**Formation energy and volume per atom computed for crystals of space group P-42_1m**

For 11 crystals of space group P-42_1m, the formation energy and volume per atom were calculated with PBE in VASP and are given in the table. The mean atomic mass is not a calculated result but follows from the formula.

| crystal | mean atomic mass (u) | formation energy (eV/atom) | volume per atom (Å³) |
|---|---|---|---|
| ZrSiO4 | 31 | -2.86 | 10.44 |
| TiWO4 | 49 | -2.42 | 11.15 |
| AlGaWO6 | 42 | -2.26 | 10.35 |
| Al2TeO6 | 31 | -1.97 | 10.30 |
| MgSb2O6 | 40 | -1.64 | 12.01 |
| VIrO4 | 51 | -1.59 | 10.47 |
| Y2Si3P4O3 | 36 | -1.48 | 18.44 |
| HfTiN | 80 | -1.25 | 14.04 |
| Er2Fe2GeS7 | 62 | -1.19 | 21.71 |
| MnCu2SnSe2S2 | 65 | -0.37 | 22.38 |
| AlAgTe2 | 98 | -0.17 | 26.31 |

A formation energy of -0.17 eV/atom is calculated for AlAgTe2, the highest value in the table. The lowest, -2.86 eV/atom, belongs to ZrSiO4. Crystals with a higher formation energy tend to have a larger volume per atom as well. An exception is Al2TeO6: its formation energy is higher than that of ZrSiO4 (-1.97 eV/atom against -2.86 eV/atom), yet its volume per atom is smaller (10.30 Å³ against 10.44 Å³).